Table of ionisation energy, electron affinity and minimum direct gap for films that contain lead

The table below lists the ionisation energy, electron affinity and minimum direct gap of 11 films that contain lead, as calculated with LDA in GPAW. All structures were first relaxed with PBEsol, and the calculations were then performed on them.

\begin{tabular}{lrrrrr}
\hline
crystal & crystal structure & film & ionisation energy (eV) & electron affinity (eV) & minimum direct gap (eV) \\
\hline
SnPbTe2(110) & – & 10 Å, Sn at the surface & 4.3 & 4.09 & 0.2 \\
Ge2SnPb3Te6(110) & – & 10 Å, Ge at the surface & 4.8 & 4.42 & 0.4 \\
Pb2SeS(110) & P4/mmm & 9.0 Å & 4.5 & 3.89 & 0.6 \\
CdPbS2(100) & Pmn2\_1 & 5.8 Å & 5.2 & 4.56 & 0.7 \\
Sn2Pb3Te3Se2(010) & Imm2 & 6.3 Å & 4.2 & 3.48 & 0.7 \\
PbTe(001) & – & 10 Å, Pb at the surface & 4.6 & 3.86 & 0.8 \\
BaPbTe2(110) & – & 10 Å, Pb at the surface & 5.5 & 4.79 & 0.8 \\
Pb3SeS2(001) & Immm & 12.7 Å & 4.5 & 3.67 & 0.9 \\
ZrTiPb2O6(010) & Amm2 & 4.0 Å & 5.2 & 4.07 & 1.1 \\
PbCl2(010) & Pnma & 6.7 Å & 7.2 & 4.57 & 2.6 \\
WPbO4(001) & I4\_1/a & 11.9 Å & 7.4 & 4.53 & 2.9 \\
\hline
\end{tabular}

The ionisation energy is highest for WPbO4(001), at 7.4 eV, and lowest for Sn2Pb3Te3Se2(010), at 4.2 eV. In general, a higher ionisation energy goes together with a larger electron affinity. An exception is PbTe(001). Its ionisation energy of 4.6 eV exceeds the 4.3 eV of SnPbTe2(110), but its electron affinity, 3.86 eV, is smaller than that of SnPbTe2(110), 4.09 eV.